For each of 12 crystals that contain platinum, the table shows the c-axis product of resistivity and mean free path, density of states near the Fermi level and phonon-limited resistivity at 300 K. These are calculated values (PBEsol, the unnamed code).

```
crystal,c-axis product of resistivity and mean free path (×10⁻¹⁶ Ω m²),DOS within 0.2 eV of the Fermi level (states/eV per atom),resistivity from phonons at 300 K (μΩ cm)
LaPt5 (P6/mmm),7.131,0.7,21
AlCuPt2 (P4/mmm),16.567,0.2,11
Cu2Pt (CdI2 type),10.640,0.4,3
Pd3Pt (P-6m2),6.771,2.2,18
Pt3Ir (P4/mmm),5.255,1.6,11
Ta2PtRu (I4/mmm),12.621,0.7,16
PtTe (NiAs type),5.730,0.5,24
PtRh (P4/nmm),5.480,1.6,8
LaPt2B2C (I4/mmm),10.716,0.4,27
PtRh3 (I4/mmm),3.841,1.5,6
Ni2Pt2SiGe (P4mm),35.784,0.1,11
CuPt (I4_1/amd),10.477,0.8,12
```

Where the c-axis product of resistivity and mean free path is larger, the density of states near the Fermi level is usually lower. Pd3Pt and PtRh3 run the other way. The c-axis product of resistivity and mean free path of Pd3Pt, at 6.771 ×10⁻¹⁶ Ω m², is larger than the 3.841 ×10⁻¹⁶ Ω m² of PtRh3, yet the density of states near the Fermi level of Pd3Pt is higher, at 2.2 states/eV per atom against 1.5 states/eV per atom. The range of c-axis product of resistivity and mean free path runs from 3.841 ×10⁻¹⁶ Ω m² for PtRh3 up to 35.784 ×10⁻¹⁶ Ω m² for Ni2Pt2SiGe.